## Data brief on crystals that contain germanium: elastic constant C13, Grüneisen parameter, formation energy and transverse speed of sound

This brief covers 10 crystals that contain germanium. The elastic constant C13, Grüneisen parameter, formation energy and transverse speed of sound in the table come from my PET-OMAD-S calculations in UPET 0.3.1.

| crystal | C13 (GPa) | Grüneisen parameter at 300 K | formation energy (eV/atom) | transverse speed of sound (km/s) |
|---|---|---|---|---|
| VSiGe (I4mm) | 81.41 | 1.730 | −0.35 | 4.27 |
| Si3Ge (P3m1) | 37.75 | 0.263 | 0.01 | 3.89 |
| ZnGeN2 (R3m) | 82.06 | 0.904 | −0.16 | 3.60 |
| SiGe (P-6m2) | 34.11 | 0.407 | 0.01 | 3.43 |
| MgGeP2 (I-42d) | 54.43 | 0.484 | −0.29 | 3.16 |
| Ru4Si3Ge (R3) | 113.91 | 1.090 | −0.61 | 3.12 |
| ZnGeAs2 (I-42d) | 48.03 | 0.838 | −0.13 | 2.63 |
| BaGaGeH (P3m1) | 26.23 | 1.647 | −0.55 | 2.32 |
| ZnCu2GeSe4 (I-42m) | 56.24 | 0.804 | −0.34 | 2.16 |
| SiGe2Pb (P-4m2) | 39.70 | 0.816 | 0.21 | 2.00 |

For Grüneisen parameter, the range runs from 0.263 for Si3Ge up to 1.730 for VSiGe. I see a tendency for a higher formation energy to go with a smaller Grüneisen parameter. It is not without exceptions. I note an exception in VSiGe and Ru4Si3Ge. The formation energy is −0.35 eV/atom for VSiGe and −0.61 eV/atom for Ru4Si3Ge, and the Grüneisen parameter is 1.730 and 1.090, so the Grüneisen parameter of VSiGe is larger.